**Bulk modulus and shear modulus for crystals of space group P4/mmm**

Included here are 9 crystals of space group P4/mmm, each with its bulk modulus and shear modulus. The calculations were carried out in MACE at the MACE-MPA-0 level.

```
crystal,bulk modulus (GPa),shear modulus (GPa)
Hf5WN6,302,115
FeCo6Pt,189,91
YSc2AlN4,182,123
AgRh3,170,75
Fe6AuPt,160,54
Hf2VRh,147,63
ZrZn4As2P2,78,28
NaSrGa6,35,18
SrSnPb2,33,17
```

Crystals with a higher bulk modulus generally also have a higher shear modulus, although the pattern is not without exceptions. Hf5WN6 and YSc2AlN4 go against this tendency. The bulk modulus of Hf5WN6 is higher (302 GPa compared with 182 GPa), but its shear modulus, at 115 GPa, is lower than the 123 GPa of YSc2AlN4.